Table of outward shift of the neighbours, density of states near the Fermi level and defect formation energy for carbon vacancies

Calculations with PBEsol in VASP gave outward shift of the neighbours, density of states near the Fermi level and defect formation energy for 15 carbon vacancies, as tabulated below.

| crystal | crystal structure | defect | mean outward shift of neighbours (Å) | DOS within 0.4 eV of the Fermi level (states/eV per atom) | defect formation energy (eV) |
|---|---|---|---|---|---|
| In4CN3 | Pm-3m | C vacancy, cell of 31 atoms | 0.11 | 0.149 | -2.9 |
| Si5C | P2/m | C vacancy, cell of 23 atoms | 0.28 | 0.236 | -0.1 |
| TaNbC2 | R-3m | C vacancy, cell of 27 atoms | 0.10 | 0.357 | 0.3 |
| TiTaNbC3 | Pm | C vacancy (site 3 of 6), cell of 23 atoms | 0.07 | 0.335 | 0.6 |
| Hf4TaC5 | I4/m | C vacancy (next to 4 Hf and 2 Ta), cell of 29 atoms | 0.09 | 0.189 | 1.1 |
| Zr3MoC4 | R-3m | C vacancy (next to 6 Zr), cell of 31 atoms | 0.07 | 0.292 | 1.1 |
| Si2GeC | Cmm2 | C vacancy (site 2 of 2), cell of 31 atoms | 0.09 | 0.136 | 1.2 |
| HfTaC2 | P4/mmm | C vacancy (next to 4 Hf and 2 Ta), cell of 31 atoms | 0.08 | 0.261 | 1.3 |
| TaNbCN | P3m1 | C vacancy (next to 6 Ta), cell of 31 atoms | 0.02 | 0.401 | 1.5 |
| NbSi3C4 | P3m1 | C vacancy (site 2 of 4), cell of 31 atoms | 0.19 | 0.320 | 2.3 |
| NbVC | P3m1 | C vacancy, cell of 26 atoms | 0.07 | 0.721 | 2.6 |
| HfWC | P3m1 | C vacancy, cell of 26 atoms | 0.03 | 0.512 | 2.7 |
| W4MoC5 | Cm | C vacancy (site 5 of 5), cell of 29 atoms | 0.02 | 0.253 | 2.7 |
| Ti2AlC | P6_3/mmc | C vacancy, cell of 31 atoms | 0.06 | 0.492 | 3.1 |
| Hf2InC | P6_3/mmc | C vacancy, cell of 31 atoms | 0.07 | 0.339 | 3.5 |

The highest defect formation energy in the table belongs to the C vacancy in Hf2InC at 3.5 eV, the lowest to the C vacancy in In4CN3 at -2.9 eV. Defect formation energy and outward shift of the neighbours tend to move in opposite directions: where defect formation energy is higher, outward shift of the neighbours is usually smaller. The tendency does not hold for the C vacancy in NbSi3C4 and the C vacancy in TiTaNbC3. With defect formation energy values of 2.3 eV and 0.6 eV, the outward shift of the neighbours of the C vacancy in NbSi3C4 is larger: 0.19 Å against 0.07 Å.

All defects are neutral, and the energies refer to exchange of atoms with the pure elements.